The values below are calculated, not measured. They give the band gap and effective electron mass of 6 crystals of three elements, from LDA runs in GPAW 26.7.0. The calculations do not give the mean atomic mass. We obtain it from the formula.

```
crystal      structure  band gap (eV)  electron mass (mₑ)  mean atomic mass (u)
YGaN2            P-4m2            0.4               0.232                 46.66
SiPbF6             R-3            5.5               0.845                 43.66
Ta3Al3N8           P-6            0.7               0.821                 52.56
YNiSb     half-Heusler            0.3               0.742                 89.79
ZrTiO4           I-4m2            2.3               0.703                 33.85
Sc2SeO2          I-4m2            0.7               0.206                 40.18
```

The band gap ranges from 0.3 eV for YNiSb to 5.5 eV for SiPbF6. In most cases, a crystal with a larger band gap has a lower mean atomic mass. This is a tendency, not a law. Compare SiPbF6 and ZrTiO4: band gap 5.5 eV and 2.3 eV, mean atomic mass 43.66 u and 33.85 u. Here the crystal with the larger band gap has the higher mean atomic mass, against the trend.

Expect the LDA band gaps to be somewhat smaller than measured values, as is usual.